# Crystals of space group F-43m that contain molybdenum: elastic constant C11, mean nearest-neighbour distance and Poisson's ratio

The table below gives the elastic constant C11, mean nearest-neighbour distance and Poisson's ratio of 8 crystals of space group F-43m that contain molybdenum. All values come from SevenNet-l3i5 calculations carried out in SevenNet 0.13.0.

| crystal | C11 (GPa) | mean nearest-neighbour distance (Å) | Poisson's ratio |
|---|---|---|---|
| TaWMo2 | 354.3 | 2.78 | 0.42 |
| TiCo4Mo | 339.8 | 2.48 | 0.34 |
| TaCo4Mo | 324.5 | 2.49 | 0.32 |
| HfCo4Mo | 309.4 | 2.52 | 0.36 |
| TaAlWMo | 261.2 | 2.75 | 0.41 |
| TiAlWMo | 218.9 | 2.73 | 0.39 |
| MoTeBr | 67.4 | 2.72 | 0.34 |
| CsLiMoO4 | 39.4 | 2.06 | 0.35 |

For the Poisson's ratio, TaWMo2 marks the upper end of the table at 0.42, and TaCo4Mo marks the lower end at 0.32. Crystals with a higher Poisson's ratio mostly have a larger mean nearest-neighbour distance as well.

One exception concerns CsLiMoO4 and TaCo4Mo: CsLiMoO4 has the higher Poisson's ratio, 0.35 compared with 0.32, but its mean nearest-neighbour distance, 2.06 Å, is smaller than the 2.49 Å of TaCo4Mo. The 3 crystals that contain tungsten have a mean Poisson's ratio of 0.41, the others one of 0.34.